Calculations with PET-OMAD-S, carried out in UPET 0.3.1, give the formation energy and mean nearest-neighbour distance of the 9 crystals that contain zinc listed below.

```
crystal,structure,formation energy (eV/atom),mean nearest-neighbour distance (Å)
ZnTe,NiAs type,-0.144,2.843
LaZn3Si2,P6/mmm,-0.209,2.656
ZnHg2Te3,I-4m2,-0.215,2.733
K4ZnSbAs,R3m,-0.414,2.976
Hf4ZnAl6Ag,C2/m,-0.420,2.730
ZnAl2Se4,Ama2,-0.776,2.392
ZnS,zinc blende,-0.829,2.320
MgZn3Se2S2,C2,-0.879,2.370
MgZn2CdS4,Pm,-0.905,2.361
```

At one end of the range lies ZnTe, with a formation energy of -0.144 eV/atom. At the other lies MgZn2CdS4, with -0.905 eV/atom. In most cases, a crystal with a higher formation energy also has a larger mean nearest-neighbour distance. An exception to the tendency is found in LaZn3Si2 and K4ZnSbAs, where the formation energy is higher for LaZn3Si2 (-0.209 eV/atom versus -0.414 eV/atom) while the mean nearest-neighbour distance of LaZn3Si2 is smaller (2.656 Å versus 2.976 Å). A mean formation energy of -0.871 eV/atom is found for the 3 crystals that contain sulfur, compared with -0.363 eV/atom for the others.